## Crystals that contain silicon: minimum direct gap, effective hole mass and mean nearest-neighbour distance

For 7 crystals that contain silicon, the table lists minimum direct gap, effective hole mass and mean nearest-neighbour distance as calculated at the revTPSS level in VASP.

```
crystal	minimum direct gap (eV)	hole mass (mₑ)	mean nearest-neighbour distance (Å)
Si3GeO8 (C2/m)	3.8	1.238	1.785
Si3CO8 (C2/m)	3.1	1.441	1.662
SiP2O7 (P6_3/m)	6.2	1.859	1.554
TiSi3Ge4 (P-43m)	0.6	7.180	2.437
Hf2SiGeO8 (Imm2)	2.4	1.685	1.873
SiO2 (rutile)	5.5	1.206	1.771
HfSiSn2O8 (Cmmm)	2.2	1.790	1.922
```

As a rule, a larger mean nearest-neighbour distance goes with a smaller minimum direct gap here, with some exceptions. Si3GeO8 goes against this. Its mean nearest-neighbour distance is larger than that of Si3CO8 (1.785 Å against 1.662 Å), yet its minimum direct gap is larger (3.8 eV against 3.1 eV). Taking only the 3 crystals that contain germanium, the mean minimum direct gap is 2.3 eV, compared with 4.2 eV for all other entries. The minimum direct gap is largest for SiP2O7 and smallest for TiSi3Ge4.